**Calculated effective electron mass, effective hole mass and band gap of crystals that contain antimony**

For 13 crystals that contain antimony I computed the effective electron mass, effective hole mass and band gap with r2SCAN+rVV10 in VASP. The table gives the results. The crystal structures had been relaxed with r2SCAN before these calculations. The mean atomic mass requires no calculation beyond the formula itself.

```
crystal       structure  mean atomic mass (u)  electron mass (mₑ)  hole mass (mₑ)  band gap (eV)
K2NbSbO6           Amm2                 38.89               0.268             1.3            1.2
Sr4Sb2O          I4/mmm                 87.14               0.237             0.3            1.3
LiSbS3              R3c                 44.98               0.656             0.8            0.7
Ga3SbN4              Cm                 48.37               0.352             0.9            0.6
FeSbO3              R3m                 45.12               2.709             1.4            1.7
AlGa3InSb4As         Cm                 91.29               0.038             0.1            0.5
NaCdSb           P4/nmm                 85.72               0.202             0.2            0.4
Bi2Sb2Te4SeS         Cm                128.29               0.158             0.4            0.7
In6SbAsP4          C222                 84.12               0.040             0.1            0.4
Sr3Sb4             Fdd2                107.13               0.247             0.8            0.5
AlGa5Sb6           P3m1                 92.18               0.032             0.1            0.5
K2AgSbS4           Fddd                 54.51               0.390             1.6            1.9
BiSbTe2S             Cm                123.60               0.167             0.5            0.7
```

In general, where the effective electron mass is larger, the effective hole mass tends to be larger too. An exception to this tendency: LiSbS3 has an effective electron mass of 0.656 mₑ, above the 0.268 mₑ of K2NbSbO6, but its effective hole mass (0.8 mₑ) is smaller than that of K2NbSbO6 (1.3 mₑ).